## Results for maximum shift of a host atom and outward shift of the neighbours of point defects in crystals that contain carbon

For 11 point defects in crystals that contain carbon, the maximum shift of a host atom and outward shift of the neighbours were calculated with PET-OMat-S+D3(BJ) in UPET 0.3.1, and the results are collected in the following table.

| crystal | crystal structure | defect | max. shift of a host atom (Å) | mean outward shift of neighbours (Å) |
|---|---|---|---|---|
| Al2CS | R3m | S vacancy, −2% biaxial strain in the (0001) plane, cell of 27 atoms | 0.287 | -0.233 |
| Si5SnC6 | Cm | C-on-Si antisite (site 5 of 5), cell of 24 atoms | 0.227 | -0.201 |
| Si3SnC4 | P3m1 | Sn vacancy, −1.5% biaxial strain in the (0001) plane, cell of 31 atoms | 0.191 | -0.074 |
| TiSiC2 | P3m1 | C vacancy (next to 3 Si and 1 Ti), cell of 35 atoms | 0.313 | -0.005 |
| Ge2CO2 | I-4m2 | Ge vacancy, cell of 24 atoms | 0.543 | 0.023 |
| Si6GeC5 | P31m | Si vacancy (site 1 of 3), cell of 35 atoms | 1.847 | 0.030 |
| SnC | P6_3mc | Sn vacancy (site 1 of 3), cell of 35 atoms | 0.200 | 0.188 |
| Sr2Li2TeC | Pmn2_1 | Li vacancy (11-fold site), cell of 23 atoms | 0.215 | 0.202 |
| Na2MgC2O6 | R-3 | Mg vacancy, cell of 43 atoms | 0.227 | 0.207 |
| SiC | zinc blende | Si-on-C antisite, cell of 54 atoms | 0.245 | 0.245 |
| Ga2CS | Cm | S-on-C antisite, +3.6% biaxial strain in the (10-10) plane, cell of 32 atoms | 0.442 | 0.388 |

When the entries are compared, no systematic connection is found between the maximum shift of a host atom and the outward shift of the neighbours. At one end of the range lies the S-on-C antisite in Ga2CS, with an outward shift of the neighbours of 0.388 Å, and at the other end lies the S vacancy in Al2CS, with an outward shift of the neighbours of -0.233 Å.